This table collects calculated lattice parameter a, formation energy and density of states near the Fermi level for 11 crystals of space group P-6m2 that contain nitrogen. All values come from vdW-DF-cx calculations carried out in SIESTA 5.4.2.

| crystal | a (Å) | formation energy (eV/atom) | DOS within 0.2 eV of the Fermi level (states/eV per atom) |
|---|---|---|---|
| BSbN2 | 3.384 | 1.270 | 0.418 |
| InBN2 | 3.258 | 0.977 | 0.110 |
| ZnSnN2 | 3.487 | 0.598 | 0.274 |
| ZnSiN2 | 3.159 | 0.162 | 0.263 |
| WMoI2N2 | 3.155 | 0.118 | 0.418 |
| WMoBr2N2 | 3.036 | -0.129 | 0.700 |
| WMoN2Cl2 | 2.975 | -0.277 | 0.693 |
| WMoN2F2 | 2.863 | -0.556 | 1.224 |
| HfWN2 | 2.952 | -1.194 | 0.303 |
| HfMoN2 | 2.986 | -1.253 | 0.627 |
| TaNbN2 | 2.961 | -1.526 | 0.192 |

As a rule, though not without exceptions, the crystals whose formation energy is higher also have the larger lattice parameter a. Compared with HfMoN2, WMoN2F2 has the higher formation energy (-0.556 eV/atom against -1.253 eV/atom) and yet the smaller lattice parameter a (2.863 Å against 2.986 Å). In this table the largest lattice parameter a belongs to ZnSnN2 (3.487 Å) and the smallest to WMoN2F2 (2.863 Å). A mean lattice parameter a of 2.996 Å is found for the 5 crystals that contain tungsten, and one of 3.206 Å for the remainder.